For this exercise we took 10 crystals of space group Cc that contain tellurium and calculated their density, volume per atom and band gap with PBEsol, using VASP 6.6.1. The results are in the table.

```
crystal,density (g/cm³),volume per atom (Å³),band gap (eV)
InCuTeS,5.660,24.79,0.16
AlAgTeS,4.914,24.88,1.29
Cu2GeTe3,6.145,26.24,0.00
Ag2GeTe3,6.146,30.22,0.00
Li2SnTe3,4.515,31.59,0.98
Li3TaTe2Se2,3.986,32.02,1.97
Ag2SnTe3,6.140,32.33,0.00
Cd4Te3Se,5.792,32.67,0.48
MgCd3Te4,5.318,34.03,1.06
Cs4SnTeS3,4.052,39.80,1.66
```

The density was highest for Ag2GeTe3 at 6.146 g/cm³ and lowest for Li3TaTe2Se2 at 3.986 g/cm³. As a rule, a higher density went along with a smaller band gap in this table. The rule was a tendency, and it had exceptions. The trend breaks for AlAgTeS and Li2SnTe3. Although the density of AlAgTeS is higher (4.914 g/cm³, compared with 4.515 g/cm³ for Li2SnTe3), the band gap of AlAgTeS is larger (1.29 eV, compared with 0.98 eV). With PBEsol, calculated band gaps usually come out smaller than measured ones.